The table below covers 12 crystals that contain magnesium and gives the effective hole mass, effective electron mass and density of each. r2SCAN calculations in VASP supply every value.

| crystal | hole mass (mₑ) | electron mass (mₑ) | density (g/cm³) |
|---|---|---|---|
| Ca2MgO3 (P-3m1) | 0.935 | 0.7 | 3.4 |
| MgMnTeSe (Pmm2) | 0.884 | 0.5 | 4.1 |
| Mg5Se2S3 (R3m) | 0.794 | 0.3 | 2.6 |
| MgCd3O4 (Pm) | 0.504 | 0.2 | 5.8 |
| MgCd4HgS6 (Cm) | 0.447 | 0.2 | 4.8 |
| CaMg2Se3 (P-3m1) | 0.438 | 0.4 | 4.0 |
| MgZnCd2Se4 (Cm) | 0.337 | 0.1 | 4.9 |
| Mg3Zn2CdTe6 (Pm) | 0.335 | 0.1 | 4.6 |
| MgZnCd2Se4 (R3m) | 0.324 | 0.1 | 4.9 |
| SrMgTe2 (P4/mmm) | 0.290 | 0.2 | 4.7 |
| Mg2Cd3Hg3Se8 (P222) | 0.221 | 0.1 | 5.9 |
| MgGe2SeS2 (I4/mmm) | 0.103 | 0.2 | 4.3 |

The table's highest density belongs to Mg2Cd3Hg3Se8 (5.9 g/cm³), its lowest to Mg5Se2S3 (2.6 g/cm³). In most cases, a crystal whose density is higher has a smaller effective electron mass. The tendency does not hold for MgCd3O4 and Mg3Zn2CdTe6. Although MgCd3O4 has a higher density (5.8 g/cm³, against 4.6 g/cm³ for Mg3Zn2CdTe6), its effective electron mass of 0.2 mₑ is larger than the 0.1 mₑ of Mg3Zn2CdTe6. The 6 crystals that contain cadmium have a mean density of 5.2 g/cm³. The others average 3.9 g/cm³.